Elastic constant C11, elastic constant C12, maximum atomic spin moment and shear modulus in a set of crystals of the Cu3Au type

Below are the elastic constant C11, elastic constant C12, maximum atomic spin moment and shear modulus of 15 crystals of the Cu3Au type. They were calculated with PBE. The program was VASP 6.6.1.

| crystal | C11 (GPa) | C12 (GPa) | max. spin moment of an atom (μB) | shear modulus (GPa) |
|---|---|---|---|---|
| Ni3Au | 232.6 | 150 | 0.54 | 67.54 |
| Co3Ru | 307.7 | 162 | 1.03 | 119.39 |
| MnPd3 | 197.0 | 130 | 3.94 | 58.59 |
| Co3Mo | 394.0 | 186 | 0.31 | 142.02 |
| Co3Rh | 269.2 | 164 | 1.76 | 94.59 |
| Co3Pd | 266.6 | 151 | 1.77 | 94.71 |
| VPd3 | 253.7 | 143 | 1.40 | 83.24 |
| NiPd3 | 214.8 | 147 | 0.82 | 56.52 |
| PrTl3 | 62.9 | 30 | 2.17 | 22.44 |
| NbNi3 | 252.7 | 175 | 0.25 | 32.74 |
| MnCu3 | 153.7 | 107 | 3.71 | 47.75 |
| GdTl3 | 58.9 | 36 | 6.77 | 16.38 |
| MnNi3 | 240.1 | 136 | 3.26 | 90.19 |
| Fe3Sn | 166.7 | 103 | 2.38 | 59.23 |
| GaFe3 | 196.9 | 158 | 2.38 | 59.31 |

In most cases, the crystal with the larger maximum atomic spin moment has the lower elastic constant C12. Compare MnPd3 with PrTl3. The maximum atomic spin moment is larger for MnPd3 (3.94 μB against 2.17 μB). The elastic constant C12 is higher for MnPd3 (130 GPa against 30 GPa). This runs against the tendency.

Likewise, Co3Rh has a larger maximum atomic spin moment than Ni3Au, with 1.76 μB against 0.54 μB. Despite this, the elastic constant C12 of Co3Rh is higher than that of Ni3Au, with 164 GPa against 150 GPa. The 3 crystals that contain manganese have a mean maximum atomic spin moment of 3.64 μB. The remaining crystals have a mean of 1.80 μB. The largest maximum atomic spin moment belongs to GdTl3. The smallest maximum atomic spin moment belongs to NbNi3.